### Computed density and formation energy of selected crystals that contain zirconium

This table contains calculated values of density and formation energy for 10 crystals that contain zirconium. All calculations were done in GPAW 26.7.0 using PBE+D3(BJ).

| crystal | density (g/cm³) | formation energy (eV/atom) |
|---|---|---|
| ZrCl3 (P6_3/mcm) | 3.18 | -1.890 |
| Zr2Br3Cl3 (P-62m) | 3.85 | -1.762 |
| Zr3SeS5 (P3m1) | 4.28 | -1.634 |
| Zr5Se8S2 (P-3m1) | 5.38 | -1.419 |
| ZrTaS4 (P2/m) | 5.57 | -1.408 |
| Zr2TeSe3 (P-3m1) | 6.04 | -1.233 |
| ZrHfTaSe6 (Cm) | 7.44 | -1.143 |
| ZrWSe4 (P-6m2) | 7.47 | -0.810 |
| ZrSn4Se2S8 (P3m1) | 4.74 | -0.737 |
| ZrAg2WS4 (P3m1) | 7.08 | -0.728 |

The density is highest for ZrWSe4 (7.47 g/cm³) and lowest for ZrCl3 (3.18 g/cm³). For most crystals in the table, a higher density corresponds to a higher formation energy. The trend is broken by Zr2TeSe3 and ZrSn4Se2S8. With 6.04 g/cm³, Zr2TeSe3 has a higher density than ZrSn4Se2S8 with 4.74 g/cm³, but the formation energy of Zr2TeSe3 (-1.233 eV/atom) is lower than that of ZrSn4Se2S8 (-0.737 eV/atom). The calculations say nothing about whether all of these crystals can be made, and some of them exist only on paper.